Fermi velocity and density of states near the Fermi level for a set of crystals that contain phosphorus

For 6 crystals that contain phosphorus we calculated the Fermi velocity and density of states near the Fermi level with SCAN, using GPAW, and collected the results in the table below. The structures used here are not relaxed with the same method. They were relaxed earlier with r2SCAN. Unlike the other columns, the mean atomic mass does not come from the calculations but from the formula of each crystal.

```
crystal  structure  mean Fermi velocity (×10⁵ m/s)  mean atomic mass (u)  DOS within 0.2 eV of the Fermi level (states/eV per atom)
GaP      rock salt                            8.22                    50                                                       0.52
MgCuPI        Pmm2                            3.32                    61                                                       0.45
InP      rock salt                            7.11                    73                                                       0.51
ZrPbPI         R3m                            2.51                   114                                                       0.62
TaP      rock salt                            7.67                   106                                                       0.66
GaP        WC type                           11.48                    50                                                       0.35
```

As a rule, the density of states near the Fermi level is higher where the mean atomic mass is higher. This is a tendency, not a strict law. Compare MgCuPI with GaP (rock salt). Although MgCuPI has the higher mean atomic mass (61 u, against 50 u), its density of states near the Fermi level of 0.45 states/eV per atom is lower than the 0.52 states/eV per atom of GaP (rock salt). The density of states near the Fermi level ranges from 0.35 states/eV per atom for GaP (WC type) to 0.66 states/eV per atom for TaP.